Computed refractive index and lattice parameter a of crystals of space group I4mm that contain oxygen

For 9 crystals of space group I4mm that contain oxygen, refractive index and lattice parameter a were calculated with PBE+D3(BJ) in VASP 6.6.1. The table sums up what came out. Unlike the other columns, mean atomic mass follows from the chemical formula alone.

| crystal | long-wavelength refractive index | a (Å) | mean atomic mass (u) |
|---|---|---|---|
| ZnSn3O4 | 2.7 | 5.4417 | 61 |
| Bi4BrCl3O4 | 2.5 | 5.5342 | 91 |
| Mg2SnPbO4 | 2.3 | 5.5610 | 55 |
| LaY3I4O4 | 2.2 | 5.6146 | 81 |
| La3YI4O4 | 2.2 | 5.7741 | 90 |
| MgSn2PbO4 | 2.5 | 5.5084 | 67 |
| Bi3SbBr4O4 | 2.6 | 5.5176 | 94 |
| BiSb3Br4O4 | 2.7 | 5.4270 | 80 |
| Mg3PbO4 | 2.0 | 5.6343 | 43 |

Taking the 3 crystals that contain bromine as one group, their mean refractive index is 2.6, while the rest of the table averages 2.3. Sorting by lattice parameter a mostly sorts by refractive index in reverse: crystals with a larger lattice parameter a generally show a lower refractive index. The trend breaks for La3YI4O4 and Mg3PbO4. With 5.7741 Å against 5.6343 Å, the lattice parameter a of La3YI4O4 is larger, while its refractive index of 2.2 is higher than the 2.0 of Mg3PbO4.